**A table of Debye temperature and formation energy for crystals of space group Pmn2_1**

We calculated the Debye temperature and formation energy of 15 crystals of space group Pmn2_1 with PBE. The calculations used the unnamed code. The table gives the results.

```
crystal     elastic Debye temperature (K)  formation energy (eV/atom)
GaAlAs2                               351                     -0.4182
GaAlP2                                473                     -0.5333
GaAlSb2                               265                     -0.1649
InHO2                                 483                     -1.3693
PbSO4                                 235                     -1.4318
Li2MgSiS4                             370                     -1.1871
GaAlN2                                726                     -0.9028
LiAgCl2                               158                     -1.1746
LiAgH2                                333                     -0.1256
FeTeS                                 449                     -0.2681
MgAu2SiS4                             140                     -0.5467
NiRu5                                 501                      0.0651
MgCu2SiS4                             367                     -0.7181
HfTiNi2Sn2                            360                     -0.5720
CuInS2                                268                     -0.4398
```

The formation energy is highest for NiRu5, at 0.0651 eV/atom, and lowest for PbSO4, at -1.4318 eV/atom. Debye temperature and formation energy vary without a clear pattern across the table.

Whether every crystal here can be made is not settled by these calculations. Some are hypothetical.